Using MACE 0.3.16 at the MACE-MPA-0 level, the maximum shift of a host atom, outward shift of the neighbours and defect formation energy were computed for 8 point defects in crystals that contain caesium, and the table below reports them.

| crystal | crystal structure | defect | max. shift of a host atom (Å) | mean outward shift of neighbours (Å) | defect formation energy (eV) |
|---|---|---|---|---|---|
| Cs2Se5 | P2_12_12_1 | Se vacancy (site 4 of 5), cell of 27 atoms | 1.068 | 0.39 | −0.5 |
| Cs2RbI3 | I4/mmm | Rb-on-Cs antisite, cell of 30 atoms | 0.105 | −0.10 | 0.1 |
| Cs2HgO2 | I4/mmm | O vacancy, −2% biaxial strain in the (001) plane, cell of 24 atoms | 0.171 | −0.17 | 2.5 |
| Cs2LiIrC6N6 | Fm-3m | Cs vacancy, cell of 31 atoms | 0.040 | 0.01 | 3.5 |
| CsHF2 | I4/mcm | Cs vacancy, cell of 31 atoms | 0.494 | 0.26 | 4.3 |
| CsCdCl3 | cubic perovskite | Cs vacancy, cell of 39 atoms | 0.121 | 0.12 | 4.8 |
| CsInO2 | P6_3/mmc | In vacancy, cell of 31 atoms | 0.339 | 0.33 | 6.7 |
| CsBe2BO3F2 | R32 | B vacancy, cell of 35 atoms | 0.125 | 0.13 | 10.8 |

For most pairs of crystals in the table, the one whose outward shift of the neighbours is larger also has the larger maximum shift of a host atom. Not every pair fits the tendency. The outward shift of the neighbours of the Cs vacancy in Cs2LiIrC6N6 (0.01 Å) is larger than that of the O vacancy in Cs2HgO2 (−0.17 Å), but the maximum shift of a host atom of the Cs vacancy in Cs2LiIrC6N6, 0.040 Å, is smaller than the 0.171 Å found for the O vacancy in Cs2HgO2. Among all entries, the Se vacancy in Cs2Se5 shows the largest maximum shift of a host atom and the Cs vacancy in Cs2LiIrC6N6 the smallest maximum shift of a host atom, with values of 1.068 Å and 0.040 Å respectively.

All defects are treated as neutral, with energies given for atoms exchanged with the pure elements.